### Calculated formation energy, density and mean nearest-neighbour distance of crystals that contain barium

This table gives the formation energy, density and mean nearest-neighbour distance of 16 crystals that contain barium as calculated with PBE in VASP 6.6.1. No calculation enters the mean atomic mass, which follows from the composition given by each formula.

| crystal | formation energy (eV/atom) | density (g/cm³) | mean atomic mass (u) | mean nearest-neighbour distance (Å) |
|---|---|---|---|---|
| BaHg2SnSe4 (I222) | -0.6903 | 6.543 | 121.64 | 2.74 |
| BaAg2SnSe4 (I222) | -0.7371 | 5.521 | 98.46 | 2.68 |
| Ba2Zr2Se5S (Amm2) | -1.6356 | 5.119 | 88.40 | 2.82 |
| Ba4Hf5PbO15 (P4/mmm) | -3.2374 | 8.558 | 75.56 | 2.26 |
| Ba2Si3C (R32) | 0.0122 | 3.934 | 61.82 | 2.38 |
| BaCaCd2O4 (P4/mmm) | -1.6794 | 5.786 | 58.28 | 2.35 |
| Ba2ZrSnO6 (P4/mmm) | -2.7527 | 6.460 | 58.06 | 2.27 |
| Ba3ZrNbSnO9 (Amm2) | -2.7522 | 6.472 | 57.25 | 2.25 |
| Ba2SrZr3O9 (P-3m1) | -3.2864 | 5.761 | 52.00 | 2.28 |
| BaCaRu2O6 (Fm-3m) | -1.7237 | 6.251 | 47.55 | 2.16 |
| BaCaZr2O6 (P4mm) | -3.2312 | 5.100 | 45.59 | 2.18 |
| BaCaZr2O6 (Fm-3m) | -3.2294 | 5.164 | 45.59 | 2.27 |
| BaSrTiVO6 (Pmmm) | -2.9241 | 5.659 | 41.98 | 2.12 |
| BaSrTi2O6 (Cm) | -3.1280 | 5.358 | 41.67 | 2.05 |
| BaCaMn2O6 (P-6m2) | -2.1884 | 4.837 | 38.33 | 2.09 |
| BaLiGaF6 (P312) | -3.1597 | 3.967 | 36.44 | 2.03 |

The mean atomic mass and the mean nearest-neighbour distance move mostly in the same direction: a higher mean atomic mass usually goes with a larger mean nearest-neighbour distance. Compare Ba4Hf5PbO15 with Ba2SrZr3O9: although Ba4Hf5PbO15 has the higher mean atomic mass, 75.56 u as opposed to 52.00 u, its mean nearest-neighbour distance (2.26 Å) is smaller than that of Ba2SrZr3O9 (2.28 Å).